Here you find 13 films that contain tin, each with its work function, density of states near the Fermi level, surface energy and mean nearest-neighbour distance. These numbers come from PBEsol calculations run in VASP 6.6.1.

```
crystal	crystal structure	film	work function (eV)	DOS within 0.2 eV of the Fermi level (states/eV per atom)	surface energy (J/m²)	mean nearest-neighbour distance (Å)
Na6ZnSn2(010)	C2/m	5.4 Å	2.381	0.2	0.3	2.8441
Ti2SnBrN3(110)	P4/mmm	6.5 Å	4.932	0.3	0.3	2.1555
InAgSn(11-20)	P3m1	8.7 Å	4.197	0.3	0.5	2.7897
AuSn(11-20)	NiAs type	8.7 Å	4.463	0.4	0.8	2.7935
AuPd2Sn2(11-20)	P3m1	6.7 Å	4.548	0.4	0.9	2.6828
CaSn(010)	Cmcm	11.5 Å	2.569	0.5	0.5	3.0845
SnBi(100)	I-4m2	9.3 Å	4.197	0.5	0.4	3.0441
HfSn(11-20)	R-3m	8.0 Å	3.739	0.5	1.2	2.9637
InNiAuSn(11-20)	P3m1	8.3 Å	4.457	0.6	1.1	2.5594
ZnNiSn2(11-20)	P-3m1	6.2 Å	4.511	0.6	1.0	2.5316
Ni3Ag2Sn2(001)	C2/m	14.9 Å	4.336	0.7	1.2	2.5192
PtSn2(111)	fluorite	3.7 Å	4.115	0.7	0.7	2.7632
Nb2SnS(010)	Imm2	5.3 Å	4.276	1.0	1.5	2.5669
```

In most cases, the crystal with the higher surface energy also has the higher density of states near the Fermi level. HfSn(11-20) and PtSn2(111) go against this tendency. With a surface energy of 1.2 J/m², HfSn(11-20) is above PtSn2(111) (0.7 J/m²), while the density of states near the Fermi level of HfSn(11-20), 0.5 states/eV per atom, is lower than that of PtSn2(111), 0.7 states/eV per atom. Splitting the table helps here: the 3 crystals that contain nickel have an average surface energy of 1.1 J/m², the other crystals one of 0.7 J/m².